# Crystals of space group P4/nmm that contain phosphorus: volume per atom, Poisson's ratio and shear modulus

For 11 crystals of space group P4/nmm that contain phosphorus, the table gives the volume per atom, Poisson's ratio and shear modulus that VASP yields at the PBEsol level.

| crystal | volume per atom (Å³) | Poisson's ratio | shear modulus (GPa) |
|---|---|---|---|
| KMnP | 25.88 | 0.2113 | 8 |
| NaSrP | 32.09 | 0.3137 | 11 |
| CsCdP | 28.69 | 0.2135 | 16 |
| RbCdP | 26.73 | 0.2456 | 18 |
| KCdP | 25.03 | 0.2535 | 20 |
| KMgP | 24.52 | 0.2271 | 22 |
| NaMgP | 21.10 | 0.2525 | 24 |
| NaZnP | 18.33 | 0.2545 | 29 |
| MgAgP | 17.26 | 0.3186 | 36 |
| LiBeP | 12.75 | 0.2152 | 45 |
| MgCuP | 14.79 | 0.2957 | 48 |

The volume per atom ranges from 12.75 Å³ for LiBeP to 32.09 Å³ for NaSrP. Where the volume per atom is larger, the shear modulus is usually lower. One exception involves CsCdP and KMnP. The volume per atom of CsCdP is larger (28.69 Å³ against 25.88 Å³), but its shear modulus is higher (16 GPa against 8 GPa). The 3 crystals that contain cadmium have a mean volume per atom of 26.82 Å³, the others one of 20.84 Å³. Going down the group in KCdP 25.03 Å³, RbCdP 26.73 Å³, CsCdP 28.69 Å³, the volume per atom increases every time.